The table lists mean nearest-neighbour distance and density for 15 crystals that contain titanium. I calculated every value with r2SCAN, running VASP.

| crystal | structure | mean nearest-neighbour distance (Å) | density (g/cm³) |
|---|---|---|---|
| ZrTiSe4 | R-3m | 2.6274 | 5.96 |
| ZrHfTi2N4 | Cm | 2.1504 | 8.12 |
| TiNi | CsCl type | 2.5883 | 6.63 |
| Zr3HfTi2N6 | Amm2 | 2.1867 | 7.76 |
| Zr2TiMoSi4 | Pm | 2.5260 | 5.69 |
| Ti3Nb3Al2C4 | P-3m1 | 2.2681 | 5.54 |
| BaTiSe3 | Amm2 | 2.6238 | 5.28 |
| Hf2Ti2NbN5 | Imm2 | 2.1771 | 9.61 |
| TiNb3CN3 | P4/mmm | 2.1960 | 7.46 |
| Ti2TaN3 | R32 | 2.1683 | 8.71 |
| Ti3Cu2Ru | Pmmn | 2.5447 | 7.11 |
| Ti2Nb2VN5 | R3m | 2.1242 | 6.72 |
| Zr3TiRe8 | P3m1 | 2.7275 | 14.71 |
| TiV2RuO6 | R3 | 1.9728 | 5.62 |
| Ti3Nb2W3N8 | P3m1 | 2.1597 | 10.11 |

As far as this table goes, knowing the mean nearest-neighbour distance tells you little about the density.